Calculated density and lattice parameter a of crystals of space group P-6m2 that contain tellurium

The table lists the density and lattice parameter a of 14 crystals of space group P-6m2 that contain tellurium. All values were calculated with PBE+D3(BJ) in the unnamed code.

```
crystal     density (g/cm³)  a (Å)
ReTeS                 9.489  3.313
WTeS                  9.253  3.313
TaSnTe2S2             7.364  3.316
ReWTe2S2              9.164  3.378
NbWTe2S2              7.849  3.386
WMoTe2Se2             8.763  3.388
NbMoTe2Se2            7.427  3.399
WMoTe4                9.024  3.498
YTaTe2Se2             7.216  3.837
Ga4Te3Se              5.368  4.009
YAsTe2Se2             5.925  4.026
GaInTeSe              5.456  4.056
GaInTe2               5.598  4.191
InTe                  5.722  4.323
```

Crystals with a higher density mostly have a smaller lattice parameter a. WMoTe4 is an exception. Its density is higher than that of TaSnTe2S2, 9.024 g/cm³ against 7.364 g/cm³. Yet its lattice parameter a is larger, 3.498 Å against 3.316 Å. The crystals that contain gallium number 3. They have a mean density of 5.474 g/cm³. For the rest it is 7.927 g/cm³. In density, ReTeS leads the table with 9.489 g/cm³. Ga4Te3Se comes last with 5.368 g/cm³.